Below are 7 crystals of four elements with their band gaps. The values come from PW91 calculations run in PySCF 2.15.1. Relaxation of the structures was done earlier, using r2SCAN. Unlike the other columns, the mean atomic mass needs no calculation. The formula fixes it.

| crystal | band gap (eV) | mean atomic mass (u) |
|---|---|---|
| Ga4SbP2N (P-4m2) | 0.00 | 59.6 |
| Nb5MoB3C3 (P3m1) | 0.00 | 52.4 |
| InAg9AuBi (Amm2) | 0.00 | 124.3 |
| Ba2TiPbO6 (Amm2) | 0.63 | 62.6 |
| KLaSn2O6 (P4/mmm) | 1.33 | 51.1 |
| Al6SbAs3P2 (Cm) | 1.44 | 47.5 |
| ZrHfTi2O8 (P422) | 2.90 | 41.1 |

The band gap mostly runs against the mean atomic mass. A higher mean atomic mass usually comes with a smaller band gap. Not every crystal fits. Ba2TiPbO6 has the higher mean atomic mass (62.6 u, against 52.4 u for Nb5MoB3C3) but the larger band gap (0.63 eV, against 0.00 eV). Of the crystals listed, 3 contain oxygen. Their mean band gap is 1.62 eV, while the remaining crystals average 0.36 eV. These are calculated crystals, and the calculations do not show that all of them can be made. Some have never existed outside of paper.